Calculated maximum zone-centre phonon frequency without LO shift and elastic constant C11 for crystals that contain indium

This table covers 16 crystals that contain indium. Its columns give the maximum zone-centre phonon frequency without LO shift and elastic constant C11. The numbers come from MACE-MPA-0 calculations run in MACE. One column is different from the others. The mean atomic mass comes from the formula, not from the calculations.

```
crystal              max. phonon at Γ, no LO shift (cm⁻¹)  mean atomic mass (u)  C11 (GPa)
ScGaIn2Te6 (P-6m2)                                 275.09                   111       42.7
Li4GaIn2Sb (R-3m)                                  306.21                    56       56.2
Al2GaIn4Sb7 (R3m)                                  282.28                   103       75.0
In4As3P (I-42m)                                    296.41                    89       75.3
In3NiAg2Au9 (P3m1)                                 170.80                   159       95.2
InAg5BiO6 (P312)                                   448.49                    74       95.6
InNiCu2 (F-43m)                                    195.34                    75      128.8
Al2Ga3InP3N3 (P31m)                                464.96                    43      147.0
GaIn3Cu4O8 (P-3m1)                                 649.59                    50      156.5
In3Ir2 (P-3m1)                                     168.15                   146      172.6
ZnIn4CdO8 (F-43m)                                  596.11                    55      178.0
GaInFe2O6 (P-3m1)                                  523.80                    39      214.2
AlGa2InO6 (P-3m1)                                  654.43                    38      268.4
YGa2InO6 (R3)                                      604.50                    44      274.2
Sc2AlInO6 (R3)                                     633.94                    33      304.7
YScInN3 (P3m1)                                     544.51                    48      326.1
```

Let us start with the elastic constant C11. YScInN3 has the highest elastic constant C11 in the table, at 326.1 GPa. ScGaIn2Te6 has the lowest, at 42.7 GPa. A pattern appears when we sort by elastic constant C11. As the elastic constant C11 becomes higher, the mean atomic mass mostly becomes lower. Some crystals may break the pattern. Be careful with this trend. For In3Ir2, the elastic constant C11 is 172.6 GPa and the mean atomic mass is 146 u. For Li4GaIn2Sb, the elastic constant C11 is 56.2 GPa and the mean atomic mass is 56 u. Here the higher elastic constant C11 comes with a mean atomic mass that is higher. ZnIn4CdO8 and Al2Ga3InP3N3 give a further exception. Look first at the elastic constant C11. ZnIn4CdO8 has 178.0 GPa, and Al2Ga3InP3N3 has 147.0 GPa. Now look at the mean atomic mass. ZnIn4CdO8 has 55 u, and Al2Ga3InP3N3 has 43 u. So the mean atomic mass of ZnIn4CdO8 is higher, even though its elastic constant C11 is higher. In3NiAg2Au9 and InAg5BiO6 make an instructive pair. The elastic constant C11 is 95.2 GPa for In3NiAg2Au9 and 95.6 GPa for InAg5BiO6. The mean atomic mass, however, is 159 u for In3NiAg2Au9 and 74 u for InAg5BiO6.